The table lists the density of states near the Fermi level and work function of 7 films that contain silicon, calculated with PBE in VASP 6.6.1.

```
crystal	crystal structure	film	DOS within 0.2 eV of the Fermi level (states/eV per atom)	work function (eV)
WSiGe(010)	Fmm2	14.0 Å	0.57	4.38
SrSi(001)	Cmcm	4.1 Å	1.38	2.43
TiVSi3Ge(100)	C2	6.3 Å	0.71	4.28
Zr3Si2(100)	–	11 Å, Si at the surface	1.00	3.53
MoSiGe(010)	P2_1/m	5.1 Å	0.59	4.57
Pt2SiGe(100)	–	8 Å, Ge at the surface	0.29	4.92
Co3Ni2Si10(100)	C2/m	11.0 Å	0.37	4.89
```

The density of states near the Fermi level peaks at 1.38 states/eV per atom for SrSi(001) and bottoms out at 0.29 states/eV per atom for Pt2SiGe(100). In most pairs of crystals, the one with the higher density of states near the Fermi level has the smaller work function.

MoSiGe(010) and WSiGe(010) go against this tendency: MoSiGe(010) has the higher density of states near the Fermi level (0.59 states/eV per atom against 0.57 states/eV per atom), yet its work function is larger (4.57 eV against 4.38 eV). Crystals that contain germanium (4 of them) reach a mean density of states near the Fermi level of 0.54 states/eV per atom, against 0.92 states/eV per atom for the rest.